The lattice parameter b, density and mean nearest-neighbour distance shown here for 8 crystals of space group Pmma come from PBEsol calculations run in the unnamed code. No calculation is involved in the mean atomic mass, which is taken from the formula.

```
crystal    b (Å)  density (g/cm³)  mean nearest-neighbour distance (Å)  mean atomic mass (u)
ZrTiO4     3.109              4.9                                 2.01                 33.85
Zr2TiSnO8  3.164              5.5                                 2.03                 39.75
ZrSnO4     3.225              6.1                                 2.08                 45.66
Mn3Ni2Pt   3.253             10.3                                 2.51                 79.55
Fe3Ni2Pt   3.624             11.4                                 2.50                 80.00
Ni2PtRu3   3.748             13.4                                 2.57                102.61
ZnAu       3.040             14.2                                 2.71                131.18
AgAu       2.831             15.1                                 2.83                152.42
```

Mean nearest-neighbour distance ranges from 2.01 Å for ZrTiO4 to 2.83 Å for AgAu. In most cases, the crystals whose mean nearest-neighbour distance is larger also have a higher mean atomic mass. Against the tendency, Mn3Ni2Pt has a larger mean nearest-neighbour distance than Fe3Ni2Pt (2.51 Å against 2.50 Å) and still a mean atomic mass that is lower, 79.55 u against 80.00 u.